## Mean nearest-neighbour distance and band gap calculated for crystals of space group I-4m2

We report here the mean nearest-neighbour distance and band gap of 12 crystals of space group I-4m2, as calculated at the r2SCAN+rVV10 level in VASP 6.6.1. Unlike the other columns, the mean atomic mass is obtained from the formula rather than from the calculations.

<table>
<tr><th>crystal</th><th>mean nearest-neighbour distance (Å)</th><th>mean atomic mass (u)</th><th>band gap (eV)</th></tr>
<tr><td>AlPd3Bi2Cl2</td><td>2.698</td><td>104</td><td>0.00</td></tr>
<tr><td>Ge2Pb3C</td><td>2.561</td><td>130</td><td>0.00</td></tr>
<tr><td>AlCuAg2</td><td>2.741</td><td>77</td><td>0.00</td></tr>
<tr><td>GaSi</td><td>2.585</td><td>49</td><td>0.00</td></tr>
<tr><td>MnFePd2</td><td>2.630</td><td>81</td><td>0.00</td></tr>
<tr><td>Cd2HgTe3</td><td>2.826</td><td>135</td><td>0.55</td></tr>
<tr><td>Sn2CO2</td><td>2.034</td><td>56</td><td>0.57</td></tr>
<tr><td>Ga3SbP2</td><td>2.422</td><td>65</td><td>0.80</td></tr>
<tr><td>Ga3AsP2</td><td>2.375</td><td>58</td><td>1.67</td></tr>
<tr><td>Ge2CO2</td><td>1.843</td><td>38</td><td>1.87</td></tr>
<tr><td>ZrTiO4</td><td>1.983</td><td>34</td><td>2.59</td></tr>
<tr><td>Si2CO2</td><td>1.709</td><td>20</td><td>3.19</td></tr>
</table>

The band gap diminishes with each step down the group in the series Si2CO2 3.19 eV, Ge2CO2 1.87 eV, Sn2CO2 0.57 eV, in which all other elements are kept the same. The mean nearest-neighbour distance broadly decreases as the band gap increases across the table. This tendency is not without exceptions. Cd2HgTe3 has a larger band gap than Ge2Pb3C (0.55 eV against 0.00 eV), yet its mean nearest-neighbour distance is larger (2.826 Å against 2.561 Å). Of the crystals in the table, 4 contain oxygen. Their mean band gap is 2.06 eV, whereas the remaining crystals average 0.38 eV.